Here are band gap, electron affinity and ionisation energy for 7 sheets that contain bismuth. All values come from PBE+D3 calculations run in SIESTA.

| crystal | form | band gap (eV) | electron affinity (eV) | ionisation energy (eV) |
|---|---|---|---|---|
| LaBiS2O | 2 layers | 0.7 | 4.62 | 5.270 |
| BiBr3 | single layer | 3.0 | 4.29 | 7.237 |
| Bi2S3 | parallel, S over a deeper S | 0.7 | 5.49 | 6.193 |
| CdBiClO2 | single layer | 3.2 | 3.47 | 6.624 |
| Bi2Sb2Te3Se3 | single layer | 0.8 | 4.57 | 5.362 |
| Bi2Te2Se | single layer | 1.0 | 4.47 | 5.435 |
| InBiBr6 | single layer | 2.7 | 4.42 | 7.119 |

Of all crystals in the table, Bi2S3 has the largest electron affinity (5.49 eV) and CdBiClO2 the smallest electron affinity (3.47 eV). In most cases the crystal with the larger band gap has the smaller electron affinity.